### Formation energy, volume per atom and density of states near the Fermi level for crystals of two elements

For 14 crystals of two elements, the formation energy, volume per atom and density of states near the Fermi level were calculated in VASP at the rev-vdW-DF2 level and are listed in the table.

\begin{tabular}{lrrrr}
\hline
crystal & structure & formation energy (eV/atom) & volume per atom (Å³) & DOS within 0.2 eV of the Fermi level (states/eV per atom) \\
\hline
Bi2Te & P4/nmm & 0.079 & 31.5 & 0.63 \\
WSe3 & ReO3 type & 0.291 & 29.9 & 0.71 \\
ReTe2 & R3m & 0.213 & 26.0 & 0.81 \\
PdBi2 & I4/mmm & -0.203 & 24.8 & 0.41 \\
Sn6O & P-31m & -0.190 & 24.4 & 0.55 \\
CuSe & zinc blende & -0.109 & 20.5 & 0.82 \\
GeS & NiAs type & -0.260 & 20.3 & 0.13 \\
AsS & rock salt & 0.081 & 19.1 & 0.67 \\
InAg2 & P6\_3/mmc & 0.000 & 19.1 & 0.25 \\
TiAl3 & I4/mmm & -0.409 & 15.8 & 0.45 \\
Re3Ge & Pm-3n & 0.514 & 14.9 & 0.96 \\
PtRu5 & P-6m2 & 0.009 & 13.8 & 0.94 \\
TaC & R3m & 0.047 & 12.9 & 0.35 \\
TaN & NiAs type & -1.252 & 10.6 & 0.16 \\
\hline
\end{tabular}

At the two ends of the density of states near the Fermi level range are Re3Ge, with 0.96 states/eV per atom, and GeS, with 0.13 states/eV per atom. The density of states near the Fermi level mostly follows the formation energy. A crystal whose formation energy is higher usually also has a higher density of states near the Fermi level. Bi2Te goes against this tendency. Its formation energy is higher than that of CuSe (0.079 eV/atom against -0.109 eV/atom), yet its density of states near the Fermi level is lower (0.63 states/eV per atom against 0.82 states/eV per atom).